The table lists density, mean nearest-neighbour distance, band gap and formation energy for 10 crystals that contain barium. I calculated every value with r2SCAN+D4, running the unnamed code. One caveat: calculations like these can't show that every crystal here can be made, and some exist only on paper.

```
crystal      structure  density (g/cm³)  mean nearest-neighbour distance (Å)  band gap (eV)  formation energy (eV/atom)
Ba4Cu2Se3O3         Cm            5.677                                2.338          0.372                       -1.78
BaSrCu2S2F2       P4mm            5.334                                2.447          2.023                       -2.33
Ba4Cu2S3O3          Cm            5.250                                2.327          0.251                       -1.88
BaSrO4            Cmmm            5.246                                1.866          3.071                       -2.10
Ba2Cu2O3          C2/m            5.108                                1.988          2.192                       -1.84
Ba2Sr2P2O       I4/mmm            4.426                                2.806          0.916                       -1.81
Cs2BaSi4          Ima2            3.488                                2.867          1.369                       -0.18
BaNa2Si4          Ima2            2.702                                2.693          1.270                       -0.22
BaLi2Si4          Ima2            2.697                                2.608          1.140                       -0.24
K2BaSi4           Ima2            2.573                                2.787          1.390                       -0.22
```

The largest mean nearest-neighbour distance belongs to Cs2BaSi4 (2.867 Å), while BaSrO4 has the smallest (1.866 Å). Where the formation energy is higher, the mean nearest-neighbour distance tends to be larger too.

Against this, Ba2Cu2O3 has a higher formation energy than BaSrCu2S2F2 (-1.84 eV/atom against -2.33 eV/atom), while its mean nearest-neighbour distance is smaller: 1.988 Å against 2.447 Å. BaNa2Si4 and Ba2Sr2P2O are another exception: BaNa2Si4 has the higher formation energy (-0.22 eV/atom against -1.81 eV/atom), yet its mean nearest-neighbour distance is smaller than that of Ba2Sr2P2O (2.693 Å against 2.806 Å).